## The formation energy, density and mean nearest-neighbour distance of crystals of space group P2/m as calculated

The table below lists 12 crystals of space group P2/m together with their formation energy, density and mean nearest-neighbour distance, all of which were calculated with PBE+D3(BJ) in VASP 6.6.1.

```
crystal	formation energy (eV/atom)	density (g/cm³)	mean nearest-neighbour distance (Å)
CaCdBr4	-1.6696	4.30	2.8262
Zr2HfTaS8	-1.5136	5.33	2.5169
ZrHf2SnS8	-1.3597	5.19	2.5464
AgSbBr4	-0.6885	5.05	2.8249
SnSeS	-0.4426	5.28	2.6379
VPtTe4	-0.2703	8.48	2.6944
BiSbTe2Se	-0.2456	7.18	3.0065
NbAlAs2I2	-0.2181	5.77	2.6251
Sb4Te5Se	-0.1526	6.53	3.0031
NbInP2I2	-0.1287	5.60	2.6097
Bi2As2Te5Se	-0.1047	7.16	2.8967
NbBiP2I2	-0.0302	6.24	2.6357
```

A general trend links the two properties, in that a higher density usually comes with a higher formation energy. VPtTe4 and NbInP2I2 run against this tendency. VPtTe4 has the higher density (8.48 g/cm³ against 5.60 g/cm³), while its formation energy of −0.2703 eV/atom is lower than the −0.1287 eV/atom of NbInP2I2. Likewise, BiSbTe2Se has a higher density than NbBiP2I2, at 7.18 g/cm³ compared with 6.24 g/cm³, and yet the formation energy of BiSbTe2Se (−0.2456 eV/atom) is lower than that of NbBiP2I2 (−0.0302 eV/atom). The density ranges from 4.30 g/cm³ for CaCdBr4 up to 8.48 g/cm³ for VPtTe4, so these two crystals mark the lowest and the highest density in the table. A mean density of 7.34 g/cm³ is found for the 4 crystals that contain tellurium, against 5.34 g/cm³ for all the rest.